Hydrogen interstitials and their calculated defect formation energy and maximum shift of a host atom

The following table gives calculated values of defect formation energy and maximum shift of a host atom for 8 hydrogen interstitials. The calculations were carried out in UPET at the PET-MAD-S 1.6 level.

<table>
<tr><th>crystal</th><th>crystal structure</th><th>defect</th><th>defect formation energy (eV)</th><th>max. shift of a host atom (Å)</th></tr>
<tr><td>Ti2N</td><td>P4_2/mnm</td><td>H interstitial, cell of 25 atoms</td><td>−0.302</td><td>0.02</td></tr>
<tr><td>Ta2Si</td><td>I4/mcm</td><td>H interstitial, cell of 25 atoms</td><td>0.185</td><td>0.05</td></tr>
<tr><td>Ta3CN2</td><td>P-6m2</td><td>H interstitial, cell of 25 atoms</td><td>0.395</td><td>0.04</td></tr>
<tr><td>KYPt2P2</td><td>Pmm2</td><td>H interstitial, cell of 25 atoms</td><td>0.403</td><td>0.22</td></tr>
<tr><td>NbN</td><td>WC type</td><td>H interstitial, cell of 37 atoms</td><td>0.844</td><td>0.06</td></tr>
<tr><td>Si4GeC2</td><td>R3m</td><td>H interstitial, cell of 43 atoms</td><td>1.149</td><td>0.10</td></tr>
<tr><td>ZrTaCN</td><td>R3m</td><td>H interstitial, cell of 29 atoms</td><td>1.324</td><td>0.12</td></tr>
<tr><td>Ti2CN</td><td>Pmmn</td><td>H interstitial, cell of 33 atoms</td><td>1.373</td><td>0.11</td></tr>
</table>

At the upper end of the defect formation energy values stands the H interstitial in Ti2CN with 1.373 eV, and at the lower end stands the H interstitial in Ti2N with −0.302 eV. As a rule, though not without exceptions, the crystals with a larger maximum shift of a host atom are also those with a higher defect formation energy. An exception to the trend appears when the H interstitial in KYPt2P2 is compared with the H interstitial in Si4GeC2. The maximum shift of a host atom of the H interstitial in KYPt2P2, 0.22 Å, is larger than that of the H interstitial in Si4GeC2, 0.10 Å, and still its defect formation energy is lower, 0.403 eV against 1.149 eV. All defects considered are neutral, with energies given for atoms exchanged with the pure elements.